We calculated minimum direct gaps for 11 crystals that contain cadmium with PBEsol+D3, using SIESTA 5.4.2, and put the results in the table below. All structures had already been relaxed with PBEsol before these calculations. The mean atomic mass is fixed by the formula alone and isn't an output of the calculations.

\begin{tabular}{lrrr}
\hline
crystal & structure & mean atomic mass (u) & minimum direct gap (eV) \\
\hline
CdSe2O5 & C2/c & 43.79 & 3.141 \\
Cd2As2O7 & C2/m & 44.24 & 1.898 \\
AlInCdO4 & R3m & 45.46 & 1.054 \\
MgZnCd2S4 & Cm & 55.34 & 1.801 \\
MgCd3S4 & P2\_1/m & 61.22 & 0.667 \\
Al2CdSe4 & I-4 & 68.89 & 2.165 \\
Zn2CdSe2S & P3m1 & 72.20 & 1.332 \\
ZnCd2SeS2 & I-4m2 & 72.22 & 1.153 \\
Cd7HgS8 & Cm & 77.75 & 1.069 \\
Cd5Te3Se2 & I-4m2 & 110.28 & 0.581 \\
Cd7HgTe8 & Cm & 125.52 & 0.602 \\
\hline
\end{tabular}

Mean atomic mass and minimum direct gap mostly pull in opposite directions in this table. One exception is Al2CdSe4 against AlInCdO4: Al2CdSe4 has the higher mean atomic mass (68.89 u versus 45.46 u), but its minimum direct gap is larger, 2.165 eV versus 1.054 eV. Compare ZnCd2SeS2 with MgCd3S4 as well: ZnCd2SeS2 has a higher mean atomic mass, 72.22 u against 61.22 u, and still its minimum direct gap of 1.153 eV is larger than the 0.667 eV we get for MgCd3S4.